Each of the 7 films with (001) faces in the table was calculated with PBEsol in CP2K 2026.2, and the columns give the resulting density of states near the Fermi level and work function. These calculations start from structures relaxed with another method, LDA.

```
crystal       crystal structure                    film  DOS within 0.2 eV of the Fermi level (states/eV per atom)  work function (eV)
NiCu(001)                     –  8 Å, Cu at the surface                                                        1.3                4.80
Ni2CuAg(001)                  –  8 Å, Ag at the surface                                                        1.0                4.46
AlRu(001)                 P2_13                   4.8 Å                                                        1.3                4.44
HfSi(001)                  Pnma                   7.8 Å                                                        0.8                4.23
TiSi2(001)                 Fddd                   8.4 Å                                                        0.7                3.89
YTiO3(001)                 Pnma                   7.8 Å                                                        0.6                3.00
TiSi(001)                  Pnma                   9.9 Å                                                        0.8                4.26
```

Ni2CuAg(001) and AlRu(001) have nearly the same work function, 4.46 eV and 4.44 eV, but clearly different density of states near the Fermi level: 1.0 states/eV per atom against 1.3 states/eV per atom. In this table, work function and density of states near the Fermi level tend to rise together. Against this tendency, Ni2CuAg(001) combines a larger work function than AlRu(001) (4.46 eV against 4.44 eV) with a density of states near the Fermi level that is lower (1.0 states/eV per atom against 1.3 states/eV per atom).